## Strontium vacancies: defect formation energy, maximum shift of a host atom and outward shift of the neighbours

Below are the defect formation energy, maximum shift of a host atom and outward shift of the neighbours for 8 strontium vacancies, calculated with MACE-MPA-0 as implemented in MACE 0.3.16.

| crystal | crystal structure | defect | defect formation energy (eV) | max. shift of a host atom (Å) | mean outward shift of neighbours (Å) |
|---|---|---|---|---|---|
| SrCl2 | fluorite | Sr vacancy, cell of 23 atoms | 9.79 | 0.16 | 0.2 |
| Sr2ZrSnO6 | I4/m | Sr vacancy, cell of 29 atoms | 8.00 | 0.28 | 0.1 |
| BaSr2Ti3O9 | P-3m1 | Sr vacancy, cell of 29 atoms | 8.11 | 0.15 | 0.0 |
| SrSiO3 | cubic perovskite | Sr vacancy, cell of 39 atoms | 7.89 | 0.09 | 0.0 |
| SrTiNi2Sb2 | R3m | Sr vacancy, cell of 23 atoms | 2.77 | 0.05 | 0.0 |
| SrMg2Sb2 | P-3m1 | Sr vacancy, cell of 29 atoms | 3.56 | 0.09 | 0.0 |
| SrCu5 | P6/mmm | Sr vacancy, +3% biaxial strain in the (0001) plane, cell of 35 atoms | 2.44 | 0.23 | 0.0 |
| Sr2Cd5Pt5 | Amm2 | Sr vacancy, cell of 35 atoms | 2.52 | 0.77 | −0.1 |

Of all the entries, the Sr vacancy in SrCl2 shows the highest defect formation energy (9.79 eV) and the Sr vacancy in SrCu5 the lowest (2.44 eV). There is a general tendency for the defect formation energy to be higher where the outward shift of the neighbours is larger, with some exceptions. One pair that goes against the trend is the Sr vacancy in Sr2ZrSnO6 and the Sr vacancy in BaSr2Ti3O9. The outward shift of the neighbours is 0.1 Å for the Sr vacancy in Sr2ZrSnO6 and 0.0 Å for the Sr vacancy in BaSr2Ti3O9, while the defect formation energy is 8.00 eV and 8.11 eV, so the defect formation energy of the Sr vacancy in Sr2ZrSnO6 is lower despite its larger outward shift of the neighbours. The 3 crystals that contain oxygen have a mean defect formation energy of 8.00 eV, against 4.22 eV for the rest. The defect energies are for neutral defects, with atoms exchanged with the pure elements.